Elastic constant C13, elastic constant C33 and transverse speed of sound of crystals of space group P3m1

The table lists elastic constant C13, elastic constant C33 and transverse speed of sound for 13 crystals of space group P3m1, all calculated at the MACE-MPA-0 level with MACE.

| crystal | C13 (GPa) | C33 (GPa) | transverse speed of sound (km/s) |
|---|---|---|---|
| Co5CuAg6 | 62 | 183.22 | 2.1 |
| MgZn2CdTe4 | 24 | 76.70 | 1.8 |
| Hf3Al2MoN2 | 117 | 251.47 | 2.8 |
| Al7Co2Ni2Cu4 | 66 | 248.24 | 3.0 |
| V4GeSnC4 | 87 | 169.18 | 2.4 |
| Hf2TiC2N | 135 | 504.75 | 4.2 |
| GeSn2C | 51 | 119.24 | 2.0 |
| Co5Pd3SiGe3 | 120 | 160.94 | 1.7 |
| Cd2TeSe | 23 | 62.48 | 1.5 |
| MgSnPbSe3 | 40 | 79.86 | 1.9 |
| Cd2Hg2TeS3 | 28 | 72.50 | 1.5 |
| Al4B4Sb5As3 | 52 | 152.24 | 2.6 |
| ZrNbCrN3 | 194 | 347.43 | 3.8 |

Averaged over the 3 crystals that contain nitrogen, the transverse speed of sound is 3.6 km/s, against 2.0 km/s for the rest. Crystals with a higher elastic constant C33 mostly have a higher transverse speed of sound as well, though not in every case. Compare Co5CuAg6 with Al4B4Sb5As3. The elastic constant C33 of Co5CuAg6 is 183.22 GPa, that of Al4B4Sb5As3 152.24 GPa, and yet the transverse speed of sound of Co5CuAg6 (2.1 km/s) is lower than that of Al4B4Sb5As3 (2.6 km/s).

Not all of these crystals are known to be makeable. The calculations do not tell, and some exist only on paper.